Mean nearest-neighbour distance, work function and surface energy calculated for films with (110) faces

For 6 films with (110) faces, the mean nearest-neighbour distance, work function and surface energy were calculated with PBEsol using GPAW and are given below.

| crystal | crystal structure | film | mean nearest-neighbour distance (Å) | work function (eV) | surface energy (J/m²) |
|---|---|---|---|---|---|
| Hf(110) | fcc | 4.7 Å | 2.9425 | 3.52 | 1.9 |
| YAuSn(110) | half-Heusler | 7.0 Å | 2.8407 | 4.13 | 1.4 |
| TiZn(110) | CsCl type | 4.4 Å | 2.5902 | 4.42 | 2.0 |
| Ir(110) | fcc | 4.1 Å | 2.5439 | 4.89 | 3.3 |
| CdSe(110) | rock salt | 9.9 Å | 2.7245 | 4.92 | 0.6 |
| MoSiGe(110) | C2/m | 9.0 Å | 2.5539 | 4.93 | 2.1 |

- The mean nearest-neighbour distance and the surface energy tend to run in opposite directions: a larger mean nearest-neighbour distance usually comes with a lower surface energy.
- Hf(110) does not follow this tendency: its mean nearest-neighbour distance is larger than that of CdSe(110) (2.9425 Å compared with 2.7245 Å), yet its surface energy is higher (1.9 J/m² compared with 0.6 J/m²).
- For Ir(110) and MoSiGe(110), the mean nearest-neighbour distance is 2.5439 Å and 2.5539 Å, nearly the same, whereas the surface energy is 3.3 J/m² and 2.1 J/m².
- In this set, Ir(110) has the smallest mean nearest-neighbour distance, 2.5439 Å, and Hf(110) the largest, 2.9425 Å.